Point defects in crystals that contain oxygen, maximum atomic spin moment and maximum atomic orbital moment

I calculated the maximum atomic spin moment and maximum atomic orbital moment of 10 point defects in crystals that contain oxygen with PBEsol+SOC in VASP 6.6.1, and the table below lists the results. The crystal structures had been relaxed with HSE06 before these calculations.

| crystal | crystal structure | defect | max. spin moment of an atom (μB) | max. orbital moment of an atom (μB) |
|---|---|---|---|---|
| BaLa2PdO5 | P4/mbm | Fe-doped, cell of 36 atoms | 1.917 | 0.219 |
| PbTiO3 | P4mm | 25% V | 0.889 | 0.043 |
| MgWO4 | P2/c | 25% Cu | 0.611 | 0.119 |
| BaMoO4 | I4_1/a | Ti-doped, cell of 24 atoms | 0.558 | 0.003 |
| LaVO4 | P2_1/c | Sn-doped, cell of 24 atoms | 0.531 | 0.001 |
| LaTaO4 | Cmc2_1 | Sn-doped, cell of 24 atoms | 0.502 | 0.004 |
| LiTaO3 | R3c | Sc-doped, cell of 70 atoms | 0.431 | 0.003 |
| Bi2S3O12 | C2/c | P-doped, cell of 34 atoms | 0.386 | 0.007 |
| MgAl2O4 | Cmcm | P-doped, cell of 70 atoms | 0.342 | 0.002 |
| SiO2 | I-42d | 25% Bi | 0.269 | 0.002 |

Of all rows, Fe-doped BaLa2PdO5 shows the largest maximum atomic orbital moment, at 0.219 μB. The smallest maximum atomic orbital moment belongs to Sn-doped LaVO4, at 0.001 μB. I see a tendency for the maximum atomic spin moment to be larger where the maximum atomic orbital moment is larger. Compare P-doped Bi2S3O12 and Sn-doped LaVO4. The maximum atomic orbital moment of P-doped Bi2S3O12 is larger (0.007 μB against 0.001 μB), and still its maximum atomic spin moment is smaller (0.386 μB against 0.531 μB).